Calculated distance to the site's neighbours and change in volume per atom for point defects in crystals that contain arsenic

The table below lists the distance to the site's neighbours and change in volume per atom of 8 point defects in crystals that contain arsenic, as calculated with PBEsol in GPAW.

```
crystal      crystal structure                                           defect  mean distance to neighbours (Å)  change in volume (%)
Ca2AsH                  P4/mmm                       Ge-doped, cell of 32 atoms                           3.0404                   0.2
TaNb2MoAs8                  Cm                                         12.5% Al                           2.8076                   0.2
Li2Fe2AsP                 P4mm                                         12.5% Mg                           2.7609                   0.5
Ga4B2Sb3As3               P3m1                                         8.33% Sn                           2.6864                   1.4
TaNbAs2                   Imm2  20% Ti, +0.5% biaxial strain in the (001) plane                           2.5870                  -0.2
Al2SbAs                  P-4m2                        P-doped, cell of 32 atoms                           2.4244                  -0.7
Ga3SbAs2                  Imm2                                         6.67% Fe                           2.4234                  -1.1
Al2Ga4SbAs5               P3m1                                           25% Be                           2.3479                  -2.4
```

As the change in volume per atom increases, the distance to the site's neighbours mostly increases too. Not every pair follows this pattern. For Ga4B2Sb3As3 with 8.33% Sn the change in volume per atom is 1.4 % and for Ge-doped Ca2AsH it is 0.2 %, so Ga4B2Sb3As3 with 8.33% Sn has the larger change in volume per atom, yet the distance to the site's neighbours of Ga4B2Sb3As3 with 8.33% Sn, 2.6864 Å, is smaller than the 3.0404 Å of Ge-doped Ca2AsH. The largest change in volume per atom is found for Ga4B2Sb3As3 with 8.33% Sn and the smallest for Al2Ga4SbAs5 with 25% Be.